Using WC in GPAW, we calculated the minimum direct gap and effective electron mass of 6 crystals that contain yttrium, which the table below summarizes. The calculations start from structures previously relaxed with PBEsol. The mean atomic mass follows from the formula alone and does not depend on the calculations.

| crystal | structure | mean atomic mass (u) | minimum direct gap (eV) | electron mass (mₑ) |
|---|---|---|---|---|
| Y2ZrO5 | C2/c | 44 | 4.39 | 2.415 |
| Y2ScAlO6 | R-3 | 35 | 4.38 | 0.851 |
| YAlO3 | R32 | 33 | 4.28 | 0.486 |
| LuYO3 | R32 | 62 | 4.22 | 0.431 |
| YInO3 | R32 | 50 | 2.78 | 0.324 |
| KYHf2S6 | Amm2 | 68 | 1.23 | 0.479 |

The minimum direct gap is largest for Y2ZrO5 (4.39 eV) and smallest for KYHf2S6 (1.23 eV). Where the effective electron mass is larger, the minimum direct gap is usually larger too. Compared with LuYO3, KYHf2S6 has a larger effective electron mass (0.479 mₑ against 0.431 mₑ) but a smaller minimum direct gap (1.23 eV against 4.22 eV), contrary to the trend.